Each of the 14 cadmium-doped crystals below appears with its change in volume per atom, substitution energy and distance to the site's neighbours. The values come from calculations with PET-OMat-S in UPET.

| crystal | crystal structure | defect | change in volume (%) | substitution energy (eV) | mean distance to neighbours (Å) |
|---|---|---|---|---|---|
| In3TlN4 | P3m1 | Cd-doped, cell of 32 atoms | 0.272 | 1.8 | 2.2678 |
| InBN2 | P-4m2 | Cd-doped, cell of 32 atoms | -0.152 | 0.7 | 2.1994 |
| Ba2NaLiH6 | Fm-3m | Cd-doped, cell of 40 atoms | 0.076 | 0.9 | 2.0488 |
| LaMgNi4 | F-43m | Cd-doped, cell of 24 atoms | 0.612 | 0.3 | 3.0035 |
| CsBi2 | cubic Laves | Cd-doped, cell of 24 atoms | -0.100 | 0.3 | 3.5282 |
| Co | fcc | Cd-doped, cell of 27 atoms | 3.079 | 1.3 | 2.6037 |
| Al3Ga3Sb4As2 | Cm | Cd-doped, cell of 24 atoms | 1.308 | 0.5 | 2.7408 |
| PaNa3F8 | I4/mmm | Cd-doped, cell of 24 atoms | 1.434 | 3.1 | 2.3738 |
| In | I4/mmm | Cd-doped, cell of 27 atoms | -0.302 | 0.0 | 3.3688 |
| Ti2Zn | I4/mmm | Cd-doped, cell of 27 atoms | 1.603 | 0.6 | 2.8949 |
| AlCu3 | P4/mmm | Cd-doped, cell of 32 atoms | 1.635 | 1.1 | 2.6814 |
| Cu3N | ReO3 type | Cd-doped, cell of 32 atoms | 0.809 | 0.4 | 2.6713 |
| ScAlMgO4 | R3m | Cd-doped, cell of 28 atoms | 4.663 | 6.9 | 2.1521 |
| AlAuO2 | P6_3/mmc | Cd-doped, cell of 32 atoms | 4.105 | 6.3 | 2.1841 |

Cd-doped CsBi2 has the largest distance to the site's neighbours in the table, 3.5282 Å, and Cd-doped Ba2NaLiH6 the smallest, 2.0488 Å. Crystals with a larger distance to the site's neighbours tend to have a lower substitution energy. Compare Cd-doped PaNa3F8 with Cd-doped Ba2NaLiH6: the distance to the site's neighbours of Cd-doped PaNa3F8, 2.3738 Å, exceeds that of Cd-doped Ba2NaLiH6, 2.0488 Å, yet the substitution energy of Cd-doped PaNa3F8, 3.1 eV, is higher than the 0.9 eV of Cd-doped Ba2NaLiH6. The comparison of Cd-doped Co with Cd-doped InBN2 gives a further counterexample. Here Cd-doped Co has the larger distance to the site's neighbours (2.6037 Å against 2.1994 Å), and its substitution energy nonetheless is higher (1.3 eV against 0.7 eV). The calculations treat the defects as neutral and take the pure elements as the source and sink of exchanged atoms.